Listed below are the band gaps of 6 crystals of space group Cm, as calculated with TASK in VASP 6.6.1. For the crystal structures, a prior relaxation with r2SCAN+rVV10 was used. Of the listed quantities, only the mean atomic mass is not a calculated result, since the formula fixes it.

```
crystal,mean atomic mass (u),band gap (eV)
AgCNO,37,3.63
CuCNO,26,3.06
Pd2SiGeS6,51,1.59
W4Te5S3,122,0.98
Ta4Te5S3,121,0.00
In6Sn3Te11Se,120,0.00
```

A higher mean atomic mass usually comes with a smaller band gap in this table, with some exceptions. Against this tendency, W4Te5S3 has a higher mean atomic mass than In6Sn3Te11Se (122 u against 120 u) but a larger band gap (0.98 eV against 0.00 eV). Averaged over the 3 crystals that contain tellurium, the band gap is 0.33 eV, against 2.76 eV for the rest.